Here I report calculated volume per atom, maximum zone-centre phonon frequency without LO shift, formation energy and minimum optical phonon frequency for 8 crystals that contain bismuth. All values come from MACE-MPA-0 calculations carried out in MACE 0.3.16.

\begin{tabular}{lrrrrr}
\hline
crystal & structure & volume per atom (Å³) & max. phonon at Γ, no LO shift (cm⁻¹) & formation energy (eV/atom) & min. optical phonon at Γ (cm⁻¹) \\
\hline
Ba2BiPO6 & Fm-3m & 14.1 & 664 & -2.21 & 62.93 \\
ScPb2BiO6 & Amm2 & 15.4 & 570 & -1.75 & -45.94 \\
LuBiO3 & I4/mcm & 15.7 & 845 & -1.84 & -307.64 \\
LiBiO3 & C2/m & 14.1 & 572 & -1.33 & 85.05 \\
Bi4PBrO4 & C2/m & 20.5 & 488 & -0.99 & -57.17 \\
Ge2BiSb3Te8 & C222 & 32.6 & 141 & -0.06 & -87.29 \\
NiBi & NiAs type & 19.9 & 184 & -0.04 & 86.64 \\
Li2BiAsO6 & R3 & 11.4 & 594 & -1.52 & 104.47 \\
\hline
\end{tabular}

As a rule, though not without exceptions, the crystals with a higher formation energy are those whose maximum zone-centre phonon frequency without LO shift is lower. Compare LuBiO3 and Ba2BiPO6. The formation energy of LuBiO3 is higher (-1.84 eV/atom against -2.21 eV/atom), but its maximum zone-centre phonon frequency without LO shift is higher (845 cm⁻¹ against 664 cm⁻¹), contrary to the tendency. Of all entries, NiBi has the highest formation energy (-0.04 eV/atom) and Ba2BiPO6 the lowest (-2.21 eV/atom). Where a phonon frequency in this table is negative, it represents an imaginary mode. I take this as evidence that the structure is not stable in this form.